Listed here are 19 crystals that contain scandium together with their longitudinal speed of sound, elastic constant C11 and elastic constant C33. The values were computed with MACE-MPA-0 in MACE.

```
crystal,longitudinal speed of sound (km/s),C11 (GPa),C33 (GPa)
Sc3AlInN5 (R3m),8.4,391.7,378
ScAl2GaN4 (P3m1),8.1,296.9,271
ScAl2Ga5O12 (R3),7.8,355.0,317
LuScAl2O6 (P-3m1),7.5,289.8,268
YScO3 (R-3),7.3,266.6,214
ScInN2 (P4/mmm),7.3,362.9,307
YSc2In2N5 (R3m),7.1,324.4,340
Sc2TiInO6 (R3),7.0,247.1,232
ScHfTaO6 (P4_2nm),6.7,257.1,431
Sc2GaInO6 (P-3m1),6.5,221.8,232
LuScAs2O8 (I-4m2),6.4,232.1,348
YScIn2N4 (R-3m),6.0,284.7,210
Sc2AlGaP4 (P3m1),5.9,101.0,105
Y2Sc2O (P4/mmm),5.6,116.2,111
ScIn2BiO6 (P-3m1),5.5,204.6,184
ScPb2AsO6 (P4/mmm),5.3,227.5,243
YScBi2O6 (R3),5.1,212.1,140
KScPBr (R3m),4.6,65.3,63
TmSc (WC type),3.5,80.3,78
```

- The elastic constant C11 ranges from 65.3 GPa for KScPBr to 391.7 GPa for Sc3AlInN5.
- The data show that a higher elastic constant C11 is usually found alongside a higher longitudinal speed of sound.
- ScAl2GaN4 and ScInN2 do not follow the tendency. The longitudinal speed of sound is 8.1 km/s for ScAl2GaN4 and 7.3 km/s for ScInN2, so higher for ScAl2GaN4, while the elastic constant C11 of ScAl2GaN4 (296.9 GPa) is lower than that of ScInN2 (362.9 GPa).
- Another exception is found for Sc2TiInO6 and YScIn2N4. Although Sc2TiInO6 has the higher longitudinal speed of sound (7.0 km/s, against 6.0 km/s for YScIn2N4), its elastic constant C11 of 247.1 GPa is lower than that of YScIn2N4, which is 284.7 GPa.
- YScIn2N4 and Sc2AlGaP4 have nearly the same longitudinal speed of sound (6.0 km/s and 5.9 km/s) but clearly different values of elastic constant C11 (284.7 GPa and 101.0 GPa).

Calculations of this kind do not show whether all of these crystals can be made, and some of them exist only on paper.